Calculated mean nearest-neighbour distance and formation energy for crystals that contain scandium

12 crystals that contain scandium were calculated with PBE+D3(BJ) in VASP. The table gives their mean nearest-neighbour distance and formation energy.

```
crystal       structure  mean nearest-neighbour distance (Å)  formation energy (eV/atom)
Sc8TeSe3           P3m1                               2.7979                      -0.935
ScSbTeSe2          P2/m                               2.7473                      -0.832
ScTaTe2S2          P3m1                               2.6189                      -0.950
CuScO2           P4/mmm                               2.0362                      -1.868
Sc2Sb2Te3Se3        R3m                               2.8275                      -0.844
CaScH2N           P-6m2                               2.1751                      -0.507
ScSbTe2Se          C2/m                               2.8438                      -0.761
ScNbPTe2            R3m                               2.6566                      -0.906
ScB2Sb3           P-6m2                               2.3166                       0.460
ScBi2SbTe6           Cm                               2.9659                      -0.438
LaScTe3            P3m1                               2.8902                      -1.115
ScB7P8             Imm2                               1.9390                       0.266
```

Of all entries, ScBi2SbTe6 reaches the largest mean nearest-neighbour distance (2.9659 Å), while ScB7P8 has the smallest (1.9390 Å). The formation energy and the mean nearest-neighbour distance do not follow each other in any clear way here.